### Mercury-doped crystals: substitution energy, distance to the site's neighbours, maximum atomic spin moment and maximum gap near the Fermi level

The table lists the substitution energy, distance to the site's neighbours, maximum atomic spin moment and maximum gap near the Fermi level of 6 mercury-doped crystals, calculated with PBEsol in VASP.

| crystal | crystal structure | defect | substitution energy (eV) | mean distance to neighbours (Å) | max. spin moment of an atom (μB) | max. gap near the Fermi level (eV) |
|---|---|---|---|---|---|---|
| LaAuO2 | P6_3/mmc | Hg-doped, cell of 32 atoms | 9.287 | 2.4168 | 0.073 | 1.68 |
| AlGaO3 | – | Hg-doped, sheet, cell of 35 atoms | 5.160 | 2.1836 | 0.132 | 1.71 |
| AlInCdO4 | R3m | Hg-doped, +1.5% biaxial strain in the (0001) plane, cell of 28 atoms | 4.456 | 2.3050 | 0.152 | 0.61 |
| Al2GaN3 | Cm | Hg-doped, cell of 36 atoms | 7.087 | 2.2037 | 0.170 | 2.29 |
| Ag2BrCl | R-3m | Hg-doped, cell of 28 atoms | 0.504 | 2.9953 | 0.261 | 0.86 |
| NaI | I4/mmm | Hg-doped, −1.2% biaxial strain in the (001) plane, cell of 32 atoms | 2.872 | 3.2153 | 0.299 | 1.90 |

Crystals with a higher substitution energy mostly have a smaller maximum atomic spin moment. An exception is Hg-doped Al2GaN3, whose substitution energy of 7.087 eV is higher than that of Hg-doped AlGaO3 (5.160 eV), while its maximum atomic spin moment, 0.170 μB, is larger than that of Hg-doped AlGaO3, 0.132 μB. The substitution energy ranges from 0.504 eV for Hg-doped Ag2BrCl to 9.287 eV for Hg-doped LaAuO2. The defects are neutral, and their energies are given for atoms exchanged with the pure elements.